We ran revTPSS calculations in VASP for 11 crystals that contain silicon, and the table gives their volume per atom and density. The mean atomic mass is not a result of the calculations. It follows directly from the formula.

| crystal | structure | volume per atom (Å³) | density (g/cm³) | mean atomic mass (u) |
|---|---|---|---|---|
| AlNi6Si | P4/mmm | 10.576 | 8.0 | 50.90 |
| Si3SnO8 | C2/m | 8.907 | 5.1 | 27.58 |
| Zr3Ta2Si3 | P6_3/mcm | 17.540 | 8.5 | 89.98 |
| Si3Ge5 | P-43m | 21.928 | 4.2 | 55.93 |
| HfCoNiSi2 | I-4m2 | 13.036 | 9.0 | 70.46 |
| YSi2 | P6/mmm | 18.703 | 4.3 | 48.36 |
| Ni3Si | Cu3Au type | 10.309 | 8.2 | 51.04 |
| TiSi3O8 | C2/m | 8.564 | 4.2 | 21.68 |
| SnSiO4 | I4_1/a | 9.772 | 6.0 | 35.13 |
| GaNi6Si | P4/mmm | 10.607 | 8.8 | 56.25 |
| Si3C | R-3m | 15.242 | 2.6 | 24.07 |

Of all entries, HfCoNiSi2 has the highest density (9.0 g/cm³) and Si3C the lowest density (2.6 g/cm³). Crystals with a higher density mostly have a higher mean atomic mass as well. The tendency does not hold for SnSiO4 and Si3Ge5. The density of SnSiO4 is higher, at 6.0 g/cm³ against 4.2 g/cm³, but its mean atomic mass is lower: 35.13 u against 55.93 u. The lower density of Si3Ge5 comes from its larger volume per atom: 21.928 Å³ for Si3Ge5 and 9.772 Å³ for SnSiO4. This outweighs the heavier atoms of Si3Ge5. Of the crystals in the table, 4 contain nickel. Their mean density is 8.5 g/cm³, and that of the others is 5.0 g/cm³.